**Crystals of three elements: longitudinal speed of sound and Young's modulus**

For 11 crystals of three elements, the longitudinal speed of sound and Young's modulus were calculated with optB88-vdW using SIESTA, and the results are collected in the table below.

```
crystal  structure  longitudinal speed of sound (km/s)  Young's modulus (GPa)
TiMnCo2    Heusler                               6.047                 195.63
TiCo2Sn    Heusler                               5.726                 193.90
ZnCd3O4      Pm-3m                               5.528                 159.95
Li2AgI3     Cmc2_1                               2.387                  10.09
Si2CO6          C2                               7.582                 144.97
SrYPb6       Fm-3m                               2.502                  36.55
CdHgS2        P3m1                               3.510                  35.94
HfSO         P2_13                               5.285                 158.16
TiZnNi2       Pmmm                               5.762                 156.71
Sr2NF         R-3m                               5.058                 100.15
Ge2SeS        R-3m                               4.907                 102.99
```

Among these crystals, the longitudinal speed of sound is highest for Si2CO6 (7.582 km/s) and lowest for Li2AgI3 (2.387 km/s). The Young's modulus and the longitudinal speed of sound tend to increase together: crystals with a higher Young's modulus mostly show a higher longitudinal speed of sound. Compared with Si2CO6, TiCo2Sn has the higher Young's modulus (193.90 GPa against 144.97 GPa) and nevertheless the lower longitudinal speed of sound (5.726 km/s against 7.582 km/s), contrary to the tendency. A mean longitudinal speed of sound of 6.132 km/s is found for the 3 crystals that contain oxygen, compared with 4.487 km/s for the rest of the table.